Results for point defects in crystals that contain oxygen: maximum atomic spin moment and maximum gap near the Fermi level

The table lists the maximum atomic spin moment and maximum gap near the Fermi level of 7 point defects in crystals that contain oxygen, calculated with r2SCAN+rVV10 in VASP 6.6.1. The geometries are those obtained from an earlier relaxation with HSE06.

| crystal | crystal structure | defect | max. spin moment of an atom (μB) | max. gap near the Fermi level (eV) |
|---|---|---|---|---|
| SiO2 | P6_322 | Br-doped, cell of 36 atoms | 0.187 | 3.60 |
| HfO2 | Pca2_1 | 12.5% H | 0.197 | 2.90 |
| KPH2O4 | Fdd2 | Si-doped, cell of 32 atoms | 0.406 | 4.83 |
| MgO2 | Pa-3 | Bi-doped, cell of 48 atoms | 0.414 | 1.71 |
| BaMoO4 | I4_1/a | Ti-doped, cell of 24 atoms | 0.662 | 3.29 |
| MgO | rock salt | 12.5% Nb | 2.093 | 3.85 |
| SnO2 | Pbcn | 25% Mn | 2.814 | 1.86 |

At the upper end of the range of maximum atomic spin moment lies SnO2 with 25% Mn with 2.814 μB. At the lower end lies Br-doped SiO2 with 0.187 μB. From these values, no systematic dependence of the maximum atomic spin moment on the maximum gap near the Fermi level can be identified.